The 14 point defects in crystals that contain germanium in the table below were calculated with PET-OMAD-S in UPET, and for each we give the outward shift of the neighbours, defect formation energy and maximum shift of a host atom.

| crystal | crystal structure | defect | mean outward shift of neighbours (Å) | defect formation energy (eV) | max. shift of a host atom (Å) |
|---|---|---|---|---|---|
| Si2Ge3Pb | P3m1 | Ge-on-Pb antisite, cell of 24 atoms | −0.180 | −0.852 | 0.222 |
| SiGe | Iba2 | Ge-on-Si antisite, cell of 32 atoms | 0.053 | −0.264 | 0.079 |
| Si4Ge5Sn | Imm2 | Sn-on-Si antisite (site 1 of 4), cell of 30 atoms | 0.175 | 0.188 | 0.199 |
| Ge2SnS3 | P3m1 | Ge vacancy (site 1 of 2), cell of 23 atoms | 0.094 | 0.311 | 0.154 |
| GeSe | R3m | Se-on-Ge antisite, cell of 32 atoms | 0.084 | 0.655 | 0.170 |
| ZnGeAs2 | R3m | As-on-Ge antisite, cell of 28 atoms | 0.050 | 0.762 | 0.086 |
| SiGeSe2S2 | C2 | Ge-on-Si antisite, cell of 30 atoms | 0.090 | 0.787 | 0.094 |
| Pt8Si5Ge3 | Cm | Pt-on-Ge antisite (site 2 of 3), cell of 32 atoms | 0.028 | 1.063 | 0.283 |
| SiGe2Sn | Pmm2 | Ge vacancy (next to 2 Ge and 2 Sn), cell of 31 atoms | −0.394 | 1.599 | 0.534 |
| Ta5Ge3 | I4/mcm | Ta vacancy (11-fold site), cell of 31 atoms | −0.041 | 2.183 | 0.217 |
| Ge3C | R3m | C-on-Ge antisite (next to 3 C), cell of 28 atoms | −0.471 | 2.210 | 0.481 |
| SiGe7 | Cm | Ge vacancy (site 5 of 7), cell of 31 atoms | −0.325 | 2.267 | 0.643 |
| Si3Ge | Cm | Si vacancy (site 7 of 9), cell of 23 atoms | 0.035 | 2.471 | 0.681 |
| W3Si4Ge2 | Fmm2 | Ge-on-W antisite (next to 2 Ge and 8 Si), cell of 27 atoms | 0.062 | 4.082 | 0.081 |

The outward shift of the neighbours is largest for the Sn-on-Si antisite in Si4Ge5Sn (0.175 Å) and smallest for the C-on-Ge antisite in Ge3C (−0.471 Å). The maximum shift of a host atom and the outward shift of the neighbours largely run against each other here: a larger maximum shift of a host atom usually comes with a smaller outward shift of the neighbours. One departure concerns the Sn-on-Si antisite in Si4Ge5Sn and the Ge-on-Si antisite in SiGe. With 0.199 Å, the Sn-on-Si antisite in Si4Ge5Sn has a larger maximum shift of a host atom than the Ge-on-Si antisite in SiGe with 0.079 Å, but its outward shift of the neighbours is larger: 0.175 Å compared with 0.053 Å. All defects are neutral, and their energies refer to atoms exchanged with the pure elements.